The table below lists mean nearest-neighbour distance, density, lattice parameter c and lattice parameter b for 11 crystals of space group P1 that contain nitrogen. All values were calculated with MACE-MPA-0+D3(BJ) in MACE 0.3.16.

| crystal | mean nearest-neighbour distance (Å) | density (g/cm³) | c (Å) | b (Å) |
|---|---|---|---|---|
| Ti2SiGeN4O2 | 1.7509 | 3.2 | 5.6636 | 5.6368 |
| ZrTiSi2N4O2 | 1.7172 | 3.3 | 5.5872 | 5.4999 |
| Si3GeN4O2 | 1.6862 | 3.3 | 5.3007 | 5.2978 |
| TiSi2GeN4O2 | 1.7050 | 3.4 | 5.4504 | 5.4200 |
| Mg3ZnSi4N8 | 1.8233 | 3.6 | 6.4065 | 5.2710 |
| HfSiGe2N4O2 | 1.7603 | 5.1 | 5.6241 | 5.5879 |
| YAl2Ga2InN6 | 1.9493 | 5.3 | 5.7461 | 5.7406 |
| SiGe2PbN4O2 | 1.7748 | 5.4 | 5.6563 | 5.5968 |
| Y2AlGa2InN6 | 1.9904 | 5.5 | 5.9640 | 5.9279 |
| AlGa2In3N6 | 1.9750 | 6.3 | 5.7970 | 5.7881 |
| ZrHf2Si3N8 | 1.7970 | 6.7 | 5.7184 | 5.7021 |

The lattice parameter c of Mg3ZnSi4N8 is the largest in the set (6.4065 Å). The lattice parameter c of Si3GeN4O2 is the smallest (5.3007 Å). Crystals with a larger lattice parameter c mostly have a larger mean nearest-neighbour distance as well. Compare Mg3ZnSi4N8 and AlGa2In3N6. Lattice parameter c: 6.4065 Å and 5.7970 Å. Mean nearest-neighbour distance: 1.8233 Å and 1.9750 Å. So Mg3ZnSi4N8 has the larger lattice parameter c but the smaller mean nearest-neighbour distance. Mean lattice parameter c: 5.5471 Å for the 6 crystals that contain oxygen, 5.9264 Å for the rest. The calculations say nothing about whether all these crystals can be made. Some exist only on paper.